The table lists the minimum direct gaps of 12 crystals that contain indium, calculated with GLLB-SC in GPAW 26.7.0. The geometries entering these calculations had been relaxed with r2SCAN. The column of mean atomic mass is determined by the formula, not by the calculations.

```
crystal    structure  minimum direct gap (eV)  mean atomic mass (u)
InAlSb2          R3m                     0.96                    96
InI             Cmcm                     2.19                   121
KInS2           R-3m                     4.03                    55
Sc3InN4         Pmm2                     2.76                    38
AlGa2InP4      P-42m                     2.36                    51
AlIn2Sb3       I-4m2                     0.62                   104
AlInAsP          R3m                     2.24                    62
Al2InSb3       I-4m2                     1.51                    89
InAlN2        Pna2_1                     2.91                    42
ScInO3          P3m1                     4.29                    42
KHf2InO6      P4/mmm                     1.86                    61
Al3InN4         Pmm2                     3.51                    31
```

The mean atomic mass mostly decreases as the minimum direct gap increases. The trend does not hold for KInS2 and Sc3InN4. Although the minimum direct gap of KInS2 is larger (4.03 eV compared with 2.76 eV), its mean atomic mass is higher, at 55 u against 38 u. Averaged over the 3 crystals that contain antimony, the minimum direct gap is 1.03 eV, against 2.91 eV for the other crystals.

Whether each of these crystals can be synthesised is not established by such calculations. Some of them exist only on paper.